The table below gives the ionisation energy, electron affinity and band gap of 10 films that contain barium. I calculated all values with HSE06@PBE in GPAW. Before these calculations, I relaxed the crystal structures with PBEsol.

```
crystal,crystal structure,film,ionisation energy (eV),electron affinity (eV),band gap (eV)
BaCa2As2(100),Cmc2_1,6.9 Å,3.7,2.822,0.922
BaLaHfBiO6(001),–,"9 Å, Bi at the surface",6.4,2.142,4.209
BaSe(001),rock salt,13.1 Å,4.8,2.107,2.721
BaSr2O3(10-10),P-3m1,9.6 Å,3.8,1.983,1.811
BaCl2(10-10),P-62m,20.8 Å,7.8,1.877,5.932
BaCa2S3(11-20),P-3m1,8.3 Å,4.9,1.630,3.295
BaSrCl4(101),P4/mmm,16.3 Å,8.1,1.600,6.520
BaCaS2(11-20),R-3m,4.2 Å,5.1,1.497,3.624
BaPbS2(11-20),R-3m,4.3 Å,4.7,1.470,3.224
Ba2CaF6(11-20),P-3m1,8.5 Å,8.3,0.727,7.543
```

The table shows a general trend of higher ionisation energies in crystals with larger band gaps. BaPbS2(11-20) does not fit this tendency: its band gap is larger than that of BaSe(001) (3.224 eV against 2.721 eV), yet its ionisation energy is lower (4.7 eV against 4.8 eV). At 7.543 eV, the band gap of Ba2CaF6(11-20) is the largest in the set. The smallest band gap belongs to BaCa2As2(100), with 0.922 eV.